**Crystals of space group R-3m: minimum direct gap, effective hole mass, density and effective electron mass**

Quantum ESPRESSO was used with PBE to calculate the minimum direct gap, effective hole mass, density and effective electron mass of the 6 crystals of space group R-3m tabulated below.

| crystal | minimum direct gap (eV) | hole mass (mₑ) | density (g/cm³) | electron mass (mₑ) |
|---|---|---|---|---|
| Sc3GaN4 | 1.592 | 0.69 | 4.901 | 0.352 |
| Ca2PI | 1.948 | 0.69 | 3.294 | 0.487 |
| Hf3Si3N8 | 1.908 | 0.67 | 7.907 | 0.503 |
| LiTaN2 | 1.916 | 0.37 | 7.114 | 0.681 |
| Sc2Ga2InN5 | 1.455 | 0.69 | 6.205 | 0.338 |
| CsNaCl2 | 4.604 | 1.42 | 2.902 | 0.413 |

The values of density span from 2.902 g/cm³ (CsNaCl2) up to 7.907 g/cm³ (Hf3Si3N8). On the whole, density and effective hole mass move in opposite directions: where the density is higher, the effective hole mass tends to be smaller. The trend does not hold for Hf3Si3N8 and LiTaN2. Although Hf3Si3N8 has the higher density of the two (7.907 g/cm³ versus 7.114 g/cm³), its effective hole mass of 0.67 mₑ is larger than that of LiTaN2 (0.37 mₑ).